# Calculated maximum atomic spin moment and band gap for crystals that contain potassium

I ran PBE+U calculations in GPAW for 11 crystals that contain potassium. The table gives their maximum atomic spin moment and band gap. I took structures that had already been relaxed with PBEsol. The mean atomic mass column comes straight from the formula, not from any calculation.

```
crystal           structure  max. spin moment of an atom (μB)  mean atomic mass (u)  band gap (eV)
K2LiMnF6              Fm-3m                             3.881                  25.4           0.00
KMnF3      cubic perovskite                             4.538                  30.2           3.96
K3CoF6                Fm-3m                             3.233                  29.0           0.00
K2NaCoF6              F-43m                             3.235                  27.4           0.00
K2NiO2               I4/mmm                             1.593                  33.8           3.15
KLaHfFeO6             F-43m                             3.697                  50.8           0.00
KNa2CoF6              Fm-3m                             3.237                  25.8           0.00
Rb2KVF6               Fm-3m                             1.905                  37.5           0.00
Rb2KCrF6              Fm-3m                             2.812                  37.6           5.63
Rb2KFeF6              Fm-3m                             4.328                  38.0           3.95
KNa2CrF6              Fm-3m                             2.811                  25.1           4.42
```

Knowing the mean atomic mass of a crystal here tells you little about its maximum atomic spin moment. With 37.5 u and 38.0 u, Rb2KVF6 and Rb2KFeF6 are close in mean atomic mass. In maximum atomic spin moment they are not, at 1.905 μB against 4.328 μB. The maximum atomic spin moment ranges from 1.593 μB for K2NiO2 to 4.538 μB for KMnF3.